## Net spin moment per atom, mean nearest-neighbour distance and density of crystals that contain chromium

The 7 crystals that contain chromium in the table below were treated with PW91 in VASP, and their calculated net spin moment per atom, mean nearest-neighbour distance and density are listed. The column for mean atomic mass requires no calculation, since it is fixed by the formula of each crystal.

```
crystal             net moment per atom (μB)  mean nearest-neighbour distance (Å)  density (g/cm³)  mean atomic mass (u)
CrRh3 (Cu3Au type)                      0.31                               2.6784           11.021                  90.2
NaCrSe2 (R-3m)                          0.75                               2.6742            4.595                  58.2
CrSi2 (fluorite)                        0.82                               2.4548            3.943                  36.1
NbCrW3N5 (P3m1)                         0.05                               2.1597           12.552                  76.6
MnCr2O4 (spinel)                        1.57                               2.0224            4.815                  31.8
VMnCr4O8 (F-43m)                        1.33                               1.9886            4.864                  31.6
VCr2O4 (spinel)                         1.25                               1.9859            4.799                  31.3
```

MnCr2O4 shows the largest net spin moment per atom (1.57 μB) and NbCrW3N5 the smallest (0.05 μB). A higher mean atomic mass is, on the whole, accompanied by a smaller net spin moment per atom. The comparison of MnCr2O4 with VCr2O4 runs counter to this trend. Although MnCr2O4 has the higher mean atomic mass of the two (31.8 u against 31.3 u), its net spin moment per atom is larger (1.57 μB against 1.25 μB).